For 13 crystals of space group P3m1, the mean nearest-neighbour distance and formation energy were obtained from PBE calculations carried out with VASP, and the results are collected in the following table.

```
crystal      mean nearest-neighbour distance (Å)  formation energy (eV/atom)
CaZnCdTe3                                 2.8061                     -0.7192
Si4GeC3                                   1.9589                      0.0486
Si2Ge                                     2.3957                      0.0300
ZrHfSi4N6                                 1.9767                     -0.6162
AlCo2Ag2As                                2.4345                      0.0558
Be3CdSe2S2                                2.1938                     -0.7490
Zn5CuTe6                                  2.6488                     -0.3726
GaInBN3                                   1.7958                      0.0031
RbAgGeF6                                  2.0279                     -2.2720
Ga4In2As3P3                               2.4799                     -0.2747
Ta3NbP4                                   2.4186                     -0.1252
Sc2InBN4                                  1.9171                     -0.6719
HfNb3Si2C6                                2.0063                     -0.0410
```

Of all the entries, CaZnCdTe3 shows the largest mean nearest-neighbour distance (2.8061 Å) and GaInBN3 the smallest (1.7958 Å). In these data the mean nearest-neighbour distance shows no consistent dependence on the formation energy.